This page collects calculated band gap, lattice parameter c and volume per atom for 9 crystals of space group R3. The calculations used rVV10 as implemented in VASP.

| crystal | band gap (eV) | c (Å) | volume per atom (Å³) |
|---|---|---|---|
| TiCrI6 | 0.00 | 19.7973 | 35.10 |
| InAgTcCl6 | 0.00 | 15.9513 | 23.82 |
| Sn3TeSe5 | 0.00 | 18.1605 | 28.10 |
| CuAgTcCl6 | 0.00 | 17.3864 | 22.08 |
| LiAgTcCl6 | 0.00 | 17.3661 | 22.07 |
| Cr2SiGeTe6 | 0.34 | 20.6863 | 28.85 |
| Cr2SiGeS6 | 0.63 | 18.5096 | 19.54 |
| Cr2SiGeSe6 | 0.70 | 19.4722 | 22.98 |
| Sc2AlN3 | 2.03 | 14.2269 | 12.83 |

Of all entries, Cr2SiGeTe6 reaches the largest lattice parameter c with 20.6863 Å, while Sc2AlN3 stays at 14.2269 Å, the smallest value listed. Crystals with a larger volume per atom mostly have a larger lattice parameter c as well. InAgTcCl6 goes against this tendency. Its volume per atom is larger than that of Cr2SiGeS6 (23.82 Å³ against 19.54 Å³), yet its lattice parameter c is smaller (15.9513 Å against 18.5096 Å). The same happens for Sn3TeSe5 compared with Cr2SiGeSe6. With 28.10 Å³ against 22.98 Å³, Sn3TeSe5 has the larger volume per atom of the two, while its lattice parameter c (18.1605 Å) is smaller than that of Cr2SiGeSe6 (19.4722 Å).